The table below gives the mean nearest-neighbour distance, density and formation energy of 18 crystals of space group Ima2, as calculated with PET-OMAD-S in UPET 0.3.1. No calculation was needed for the mean atomic mass, since it follows from the formula.

```
crystal      mean nearest-neighbour distance (Å)  density (g/cm³)  mean atomic mass (u)  formation energy (eV/atom)
SnCN2                                     1.6820             6.17                 39.68                        0.65
ZrWC                                      2.3918            12.18                 95.69                        0.00
TiSiC2                                    1.9313             3.56                 24.99                       −0.06
GaAlSb2                                   2.6506             4.90                 85.06                       −0.12
GaInSbP                                   2.5118             5.22                 84.32                       −0.13
GaInSbAs                                  2.5774             5.58                 95.31                       −0.14
GaAgTe2                                   2.6463             5.91                108.20                       −0.16
ZrHfIn                                    2.8626             9.65                128.18                       −0.16
ZrWGe                                     2.6627            11.31                115.90                       −0.28
ZrHfAl                                    2.7935             8.18                 98.90                       −0.28
TaPbP2Cl                                  2.4745             7.17                 97.11                       −0.31
GaInTeSe                                  2.6906             6.08                 97.78                       −0.36
Al2GaInAsP3                               2.4030             3.81                 50.79                       −0.39
InTlTeSe                                  2.8849             7.40                131.44                       −0.40
GaAlP2                                    2.3603             3.25                 39.66                       −0.48
SrTaP2I                                   2.6107             5.84                 91.48                       −0.72
ZrSnN2                                    2.0927             5.83                 59.49                       −0.79
GaAlN2                                    1.9060             4.74                 31.18                       −1.04
```

- Of all crystals listed, SnCN2 has the highest formation energy, at 0.65 eV/atom, and GaAlN2 the lowest, at −1.04 eV/atom.
- No clear tendency is found when the density is compared with the formation energy in this set.
- Averaged over the 3 crystals that contain carbon, the formation energy comes to 0.20 eV/atom. The other crystals give a mean of −0.38 eV/atom.

Whether all of these crystals can actually be made is not shown by such calculations, and some exist only on paper.